Results for point defects in crystals that contain oxygen: maximum gap near the Fermi level, maximum atomic spin moment and change in volume per atom

The table below lists the maximum gap near the Fermi level, maximum atomic spin moment and change in volume per atom of 17 point defects in crystals that contain oxygen, which we calculate with PBEsol in Quantum ESPRESSO.

| crystal | crystal structure | defect | max. gap near the Fermi level (eV) | max. spin moment of an atom (μB) | change in volume (%) |
|---|---|---|---|---|---|
| Si2GeO6 | C2 | 12.5% B | 4.3 | 0.2 | -3.2 |
| LaAuO2 | R-3m | 25% Ni | 0.6 | 0.8 | -1.8 |
| ZrTiPb2O6 | Amm2 | 8.33% N | 1.7 | 0.5 | 0.2 |
| BaZrO3 | Cmmm | 16.7% N, +0.8% biaxial strain in the (110) plane | 1.7 | 0.6 | 0.5 |
| ZnCdSiGeO6 | R3 | Al-doped, cell of 40 atoms | 2.5 | 0.1 | 0.6 |
| ScInO3 | P6_3/mmc | Cd-doped, cell of 30 atoms | 2.3 | 0.1 | 0.7 |
| Ga3PO7 | R3m | N-doped, cell of 33 atoms | 2.9 | 0.3 | 0.7 |
| Li4CrMoO8 | Amm2 | Zn-doped, cell of 28 atoms | 2.4 | 0.7 | 0.7 |
| SiO2 | P3_221 | N-doped, cell of 27 atoms | 4.1 | 0.5 | 0.7 |
| ScGa2InO6 | R3 | Hg-doped, cell of 40 atoms | 2.2 | 0.2 | 0.8 |
| TiSiO4 | F-43m | 6.25% F | 4.0 | 0.4 | 1.8 |
| Y2Si2O7 | C2/m | Sb-doped, cell of 33 atoms | 2.6 | 0.2 | 2.6 |
| Ca2Mn3O8 | C2/m | Sb-doped, cell of 26 atoms | 0.6 | 2.4 | 3.2 |
| GeO2 | Pbcn | Ag-doped, cell of 24 atoms | 0.9 | 0.3 | 3.3 |
| Si2N2O | Cmc2_1 | Cl-doped, cell of 30 atoms | 3.7 | 0.1 | 3.8 |
| BaO2 | I4/mmm | 25% F | 1.8 | 0.7 | 3.8 |
| ZrHfTi2O8 | Cmm2 | 12.5% P | 0.6 | 0.3 | 16.9 |

We find no clear connection between the change in volume per atom and the maximum gap near the Fermi level of these crystals.